The table lists the minimum direct gap and surface energy of 10 films with (001) faces, calculated with PBE in FLEUR MaX-R8.1.

```
crystal       crystal structure    film  minimum direct gap (eV)  surface energy (J/m²)
TlBr(001)             rock salt  16.9 Å                     2.47                   0.06
PbTe(001)             rock salt  16.4 Å                     0.90                   0.17
KF(001)               rock salt  13.6 Å                     5.40                   0.18
PbSe(001)             rock salt  15.5 Å                     0.78                   0.19
PbS(001)              rock salt  15.0 Å                     0.88                   0.19
NaF(001)              rock salt  11.7 Å                     5.74                   0.27
Na3HF2(001)                C2/m  12.7 Å                     4.17                   0.35
MgO(001)              rock salt  10.6 Å                     3.65                   0.88
ScN(001)              rock salt   6.8 Å                     0.18                   1.19
Sc2AlN3(001)               Immm   9.2 Å                     0.96                   2.50
```

The minimum direct gap and the surface energy show no clear relation in this table.